### Work function and density of states near the Fermi level of films with (0001) faces

For 7 films with (0001) faces, we collect here the work function and density of states near the Fermi level as obtained from vdW-DF-C09 calculations carried out in SIESTA. The structures used here had previously been relaxed with PBE.

```
crystal       crystal structure                     film  work function (eV)  DOS within 0.2 eV of the Fermi level (states/eV per atom)
Ir(0001)                    hcp                   20.0 Å                 5.3                                                      1.345
Co2Ru(0001)           CdI2 type                    6.2 Å                 4.9                                                      1.654
Co5Ag2(0001)                  –  14 Å, Ag at the surface                 4.9                                                      0.768
Co(0001)                      –  14 Å, Co at the surface                 4.9                                                      0.912
Ag(0001)                      –  14 Å, Ag at the surface                 4.6                                                      0.297
TiAg2(0001)                   –  14 Å, Ti at the surface                 3.9                                                      0.900
InAg2(0001)                   –  14 Å, In at the surface                 3.8                                                      0.322
```

On the whole, the work function is larger where the density of states near the Fermi level is higher, although the trend is not strict. Among the departures from this tendency is Co2Ru(0001). Its density of states near the Fermi level of 1.654 states/eV per atom exceeds the 1.345 states/eV per atom of Ir(0001), whereas its work function (4.9 eV) is smaller than the 5.3 eV found for Ir(0001).